## Table of band gap and formation energy for crystals of space group I4/mmm that contain iodine

Each of the 9 crystals of space group I4/mmm that contain iodine in the table was calculated with PBEsol in GPAW, and the columns give the band gap and formation energy that came out.

| crystal | band gap (eV) | formation energy (eV/atom) |
|---|---|---|
| Hg4CI4 | 0.0 | 0.34 |
| Zn4CI4 | 0.0 | 0.28 |
| Ag3IBr2 | 0.4 | -0.35 |
| CsAuI2Cl | 0.4 | -0.97 |
| Ca4CI4 | 0.0 | -1.09 |
| Cs2GePbI2Br4 | 0.7 | -1.26 |
| Sr2TiI2N2 | 0.3 | -1.47 |
| Rb2CdI2Cl2 | 2.3 | -1.49 |
| CsK3I2Cl2 | 4.2 | -1.78 |

The 3 crystals that contain chlorine have a mean band gap of 2.3 eV, the others one of 0.2 eV. A lower formation energy is usually found in the crystals with a larger band gap, although not in every case. Compare Ag3IBr2 with Ca4CI4. Although Ag3IBr2 has a larger band gap (0.4 eV versus 0.0 eV), its formation energy is higher (-0.35 eV/atom versus -1.09 eV/atom).